Outward shift of the neighbours, gap between filled and empty levels and maximum shift of a host atom of fluorine vacancies

We ran PBEsol calculations in VASP for 8 fluorine vacancies. The table shows the resulting outward shift of the neighbours, gap between filled and empty levels and maximum shift of a host atom.

```
crystal    crystal structure                                                                                            defect  mean outward shift of neighbours (Å)  gap between filled and empty levels (eV)  max. shift of a host atom (Å)
AlF3               ReO3 type                                                                       F vacancy, cell of 31 atoms                                 -0.03                                       1.2                           0.03
KMgF3       cubic perovskite                                                                       F vacancy, cell of 34 atoms                                  0.01                                       0.9                           0.04
Li2MnF4                 Cmmm                                                         F vacancy (4-fold site), cell of 27 atoms                                  0.02                                       1.0                           0.15
Y3SiF5                 P-62m                                                         F vacancy (2-fold site), cell of 26 atoms                                  0.11                                       0.0                           0.21
CaPbF4                  R-3m  F vacancy (next to 1 Ca, 6 F and 3 Pb), −1% biaxial strain in the (0001) plane, cell of 23 atoms                                 -0.02                                       0.0                           0.23
CaCdF4                  R-3m                                               F vacancy (next to 3 Ca and 1 Cd), cell of 23 atoms                                  0.09                                       0.0                           0.26
Li2MnF6             P4_2/mnm                                                         F vacancy (site 2 of 2), cell of 35 atoms                                  0.19                                       0.8                           0.30
Cs2NaBiF6             P4/mmm                                                         F vacancy (6-fold site), cell of 29 atoms                                  0.18                                       0.0                           0.46
```

The maximum shift of a host atom and the outward shift of the neighbours mostly go together: a larger maximum shift of a host atom usually means a larger outward shift of the neighbours. The F vacancy in CaPbF4 and the F vacancy in Li2MnF4 break the trend. With 0.23 Å, the maximum shift of a host atom of the F vacancy in CaPbF4 is larger than the 0.15 Å of the F vacancy in Li2MnF4. The outward shift of the neighbours of the F vacancy in CaPbF4 is smaller, though: -0.02 Å against 0.02 Å. Across the table, the maximum shift of a host atom ranges from 0.03 Å for the F vacancy in AlF3 to 0.46 Å for the F vacancy in Cs2NaBiF6.